All bulk modulus and formation energy values in the following table come from PET-OMat-S calculations in UPET. The table covers 11 crystals of space group Pm that contain boron.

| crystal | bulk modulus (GPa) | formation energy (eV/atom) |
|---|---|---|
| Y4Sc2InBN8 | 114.73 | −1.3436 |
| Zr3VB4 | 179.39 | −0.6718 |
| FeCo3B4 | 285.74 | −0.3601 |
| FeCo2NiB4 | 282.15 | −0.3407 |
| Fe2CoNiB4 | 269.16 | −0.3377 |
| MnCoNi2B4 | 259.77 | −0.3338 |
| FeCo2PtB4 | 283.32 | −0.2267 |
| Fe2CoPtB4 | 263.14 | −0.2180 |
| Fe2CoPdB4 | 249.16 | −0.2175 |
| Fe2NiPtB4 | 246.93 | −0.1803 |
| Fe2Co2BC | 216.26 | −0.0030 |

No crystal in the table has a formation energy above that of Fe2Co2BC (−0.0030 eV/atom) or below that of Y4Sc2InBN8 (−1.3436 eV/atom). In this table, bulk modulus and formation energy are not related in any clear way.